Listing of band gap and effective electron mass for crystals of space group I-42m

We calculate band gap and effective electron mass for 6 crystals of space group I-42m with PBEsol, using VASP 6.6.1, and list them below. All structures were relaxed with PBE before these calculations. Mean atomic masses come from the chemical formulas, not from the calculations.

```
crystal    band gap (eV)  electron mass (mₑ)  mean atomic mass (u)
BaCaZr2O6          3.598               0.985                  45.6
K3PS4              2.516               0.486                  34.6
Ag3PS4             0.807               0.181                  60.4
LaLuAl2O6          3.779               0.725                  46.4
Zr3HfS8            0.886               0.250                  59.1
CaIn2Se4           0.948               0.173                  83.7
```

Of all entries, Ag3PS4 shows the smallest band gap, 0.807 eV, and LaLuAl2O6 the largest band gap, 3.779 eV. Crystals with a larger band gap tend to have a larger effective electron mass as well. Compare LaLuAl2O6 with BaCaZr2O6: the band gap of LaLuAl2O6 is larger at 3.779 eV (against 3.598 eV), but its effective electron mass of 0.725 mₑ is smaller than the 0.985 mₑ of BaCaZr2O6. The mean band gap is 1.403 eV for the 3 crystals that contain sulfur and 2.775 eV for all others.